### Crystals that contain scandium: minimum optical phonon frequency, elastic constant C44 and elastic constant C12

The table holds calculated minimum optical phonon frequency, elastic constant C44 and elastic constant C12 for 6 crystals that contain scandium. The method was SevenNet-0, and the program was SevenNet. The mean atomic mass is not a calculated result. It follows from the formula.

| crystal | structure | mean atomic mass (u) | min. optical phonon at Γ (cm⁻¹) | C44 (GPa) | C12 (GPa) |
|---|---|---|---|---|---|
| Cs2Sc2SO3 | R-3m | 54 | −137.76 | 8.34 | 39.38 |
| Sr2ScTaO6 | P4/mmm | 50 | −69.38 | 62.85 | 78.14 |
| ScMn3Fe3Sn6 | P6mm | 84 | 30.60 | 26.01 | 66.29 |
| LuScO3 | P-3m1 | 54 | 67.03 | 87.01 | 171.07 |
| ScInO3 | R3c | 42 | 128.13 | 60.54 | 140.15 |
| ScAl2InN4 | P-42m | 34 | 165.87 | 93.36 | 135.19 |

- As a rule, the elastic constant C12 is higher in the crystals whose minimum optical phonon frequency is higher. The rule is not strict.
- Not every pair follows the trend. Take ScAl2InN4 and LuScO3, with a minimum optical phonon frequency of 165.87 cm⁻¹ and 67.03 cm⁻¹. The elastic constant C12 values are 135.19 GPa and 171.07 GPa. So the elastic constant C12 of ScAl2InN4 is lower, against the trend.
- Of all the crystals, ScAl2InN4 has the highest minimum optical phonon frequency. It is 165.87 cm⁻¹. At the other end stands Cs2Sc2SO3, with −137.76 cm⁻¹.

Look at the signs in the table. A negative frequency here is really an imaginary one. An imaginary frequency means that the structure is not stable in this form.